### Computed ionisation energy and electron affinity for a set of films that contain tin

This section reports the ionisation energy and electron affinity of 12 films that contain tin. The values were calculated with CP2K, using PBE. These calculations start from structures relaxed with a different method, PBEsol.

```
crystal            crystal structure             film  ionisation energy (eV)  electron affinity (eV)
SiGe3Sn2(010)                     Cm  4.2 Å, H-capped                   4.660                     2.8
Sn4PbSe5(110)                 I4/mmm           12.0 Å                   4.050                     3.6
GeSnO4(110)                   I4_1md            6.9 Å                   8.057                     6.3
OsSnS(100)                    Pmn2_1            7.6 Å                   4.272                     4.2
SnSiO4(110)                   C222_1           15.3 Å                   8.518                     5.9
SnPb4Se5(11-20)                 R-3m            4.3 Å                   4.684                     3.3
Sn4Pb2Te3Se3(110)               P2/m            7.6 Å                   4.868                     4.4
GeSnTeS(11-20)                   R3m            8.2 Å                   4.671                     3.9
ZnSn2O5(001)                    Cmcm           15.4 Å                   6.477                     5.7
Ge4SnTe3Se2(010)                  Cm            4.1 Å                   4.566                     3.9
TiSnSe4(110)                    Imma            5.2 Å                   5.497                     5.1
Sn3N4(0001)                   P6_3/m            8.6 Å                   5.807                     5.8
```

- The electron affinities roughly follow the ionisation energies, with the larger electron affinities found mostly among the crystals of higher ionisation energy.
- This does not hold for SnPb4Se5(11-20) compared with OsSnS(100). With a higher ionisation energy, 4.684 eV versus 4.272 eV, SnPb4Se5(11-20) nonetheless has a smaller electron affinity, 3.3 eV versus 4.2 eV.
- Of the crystals listed, GeSnO4(110) has the largest electron affinity, 6.3 eV, and SiGe3Sn2(010) has the smallest electron affinity, 2.8 eV.